Crystals that contain palladium: calculated formation energy, volume per atom and density of states near the Fermi level

Calculations were carried out with VASP at the r2SCAN level for 12 crystals that contain palladium. The formation energy, volume per atom and density of states near the Fermi level obtained are listed below. The column for the mean atomic mass is given by the formula and does not depend on the calculations.

| crystal | structure | formation energy (eV/atom) | volume per atom (Å³) | DOS within 0.2 eV of the Fermi level (states/eV per atom) | mean atomic mass (u) |
|---|---|---|---|---|---|
| InAuPdBi | F-43m | 0.13 | 21.457 | 0.8 | 157 |
| Pd3Pt | Cu3Au type | -0.02 | 15.033 | 1.8 | 129 |
| AuPdSn8 | C222 | -0.06 | 24.675 | 0.4 | 125 |
| InAg2AuPd | R3m | -0.09 | 17.917 | 0.3 | 127 |
| PdBi | CsCl type | -0.17 | 21.230 | 0.4 | 158 |
| Pd4Se | P-42_1c | -0.17 | 15.868 | 0.5 | 101 |
| VPdGe | P4/nmm | -0.28 | 14.854 | 0.9 | 77 |
| MnCoPdPt | Pmmm | -0.33 | 14.080 | 0.7 | 104 |
| NiPdSi2 | P4mm | -0.39 | 12.837 | 0.3 | 55 |
| NiPd2RuSi4 | Pm | -0.54 | 13.676 | 0.2 | 61 |
| BaPd2Bi2 | P4/mmm | -0.57 | 27.803 | 0.4 | 154 |
| NiPdPt2Si4 | Pm | -0.59 | 14.254 | 0.3 | 83 |

Crystals with a higher mean atomic mass tend to have a larger volume per atom as well. Not every pair fits. For Pd3Pt the mean atomic mass is 129 u and the volume per atom is 15.033 Å³. For AuPdSn8 they are 125 u and 24.675 Å³. The volume per atom of Pd3Pt is smaller, although its mean atomic mass is higher. A further exception is observed for PdBi and BaPd2Bi2: the mean atomic mass of PdBi is higher (158 u against 154 u), but its volume per atom is smaller than that of BaPd2Bi2 (21.230 Å³ against 27.803 Å³). Among the crystals listed, the volume per atom is largest for BaPd2Bi2, at 27.803 Å³, and smallest for NiPdSi2, at 12.837 Å³.

Calculations of this kind do not establish that every crystal listed can be made. Some of them exist only on paper.